# Density and band gap across a set of crystals of space group R-3m that contain potassium

For 8 crystals of space group R-3m that contain potassium, the table gives the density and band gap obtained from r2SCAN calculations in the unnamed code.

| crystal | density (g/cm³) | band gap (eV) |
|---|---|---|
| K | 0.81 | 0.00 |
| K2CaC2O6 | 2.63 | 5.14 |
| K2ICl | 2.67 | 4.38 |
| KNaF2 | 2.73 | 6.98 |
| K2IF | 3.13 | 3.63 |
| RbKF2 | 3.29 | 6.65 |
| KAgCl2 | 3.56 | 3.12 |
| KAgF2 | 4.64 | 2.24 |

The largest band gap in the table belongs to KNaF2 (6.98 eV), the smallest to K (0.00 eV). The density gives no clear indication of the band gap here.